### Calculated maximum zone-centre phonon frequency without LO shift and Poisson's ratio of crystals that contain phosphorus

The table below lists the maximum zone-centre phonon frequency without LO shift and Poisson's ratio of 10 crystals that contain phosphorus, all calculated with PET-OMAD-S in UPET.

```json
[
  {"crystal": "ScAl2B5P8", "structure": "Cm", "max. phonon at Γ, no LO shift (cm⁻¹)": 682.62, "Poisson's ratio": 0.253},
  {"crystal": "AlGaPN", "structure": "Pmc2_1", "max. phonon at Γ, no LO shift (cm⁻¹)": 682.44, "Poisson's ratio": 0.265},
  {"crystal": "Al5SbAsP3", "structure": "R3m", "max. phonon at Γ, no LO shift (cm⁻¹)": 444.85, "Poisson's ratio": 0.289},
  {"crystal": "MoP", "structure": "Pnma", "max. phonon at Γ, no LO shift (cm⁻¹)": 418.39, "Poisson's ratio": 0.255},
  {"crystal": "Al4SbAs2P", "structure": "Pm", "max. phonon at Γ, no LO shift (cm⁻¹)": 410.77, "Poisson's ratio": 0.280},
  {"crystal": "Mg2GeSnP4", "structure": "I-4", "max. phonon at Γ, no LO shift (cm⁻¹)": 370.09, "Poisson's ratio": 0.313},
  {"crystal": "InPd2P", "structure": "Pmn2_1", "max. phonon at Γ, no LO shift (cm⁻¹)": 368.76, "Poisson's ratio": 0.363},
  {"crystal": "Ga3As2P", "structure": "Imm2", "max. phonon at Γ, no LO shift (cm⁻¹)": 350.76, "Poisson's ratio": 0.262},
  {"crystal": "KZnP", "structure": "P6_3/mmc", "max. phonon at Γ, no LO shift (cm⁻¹)": 321.93, "Poisson's ratio": 0.216},
  {"crystal": "In3AsP2", "structure": "P3m1", "max. phonon at Γ, no LO shift (cm⁻¹)": 320.34, "Poisson's ratio": 0.297}
]
```

Knowing the Poisson's ratio of a crystal here tells us little about its maximum zone-centre phonon frequency without LO shift, since the two do not appear to be related in any clear way. The Poisson's ratio spans a range from 0.216 for KZnP to 0.363 for InPd2P. With a Poisson's ratio of 0.265 for AlGaPN and 0.262 for Ga3As2P, the two crystals are close in this respect, but their maximum zone-centre phonon frequency without LO shift values of 682.44 cm⁻¹ and 350.76 cm⁻¹ are clearly apart.